This table covers 7 crystals of space group P4/mmm that contain gold. It shows formation energy and elastic constant C11. These were computed with HSE06, using the unnamed plane-wave code.

| crystal | formation energy (eV/atom) | C11 (GPa) |
|---|---|---|
| La2CuAu | -0.476 | 96.61 |
| Y3Zn2Au | -0.571 | 104.29 |
| NbZnAu6 | -0.010 | 134.58 |
| NiAu2Sn | 0.001 | 162.05 |
| InAuPd2 | -0.587 | 201.28 |
| NbAu3 | -0.088 | 224.34 |
| InNi2Au | -0.117 | 231.34 |

Is formation energy related to elastic constant C11 in this table? Not in any clear way. The elastic constant C11 ranges from 96.61 GPa for La2CuAu to 231.34 GPa for InNi2Au.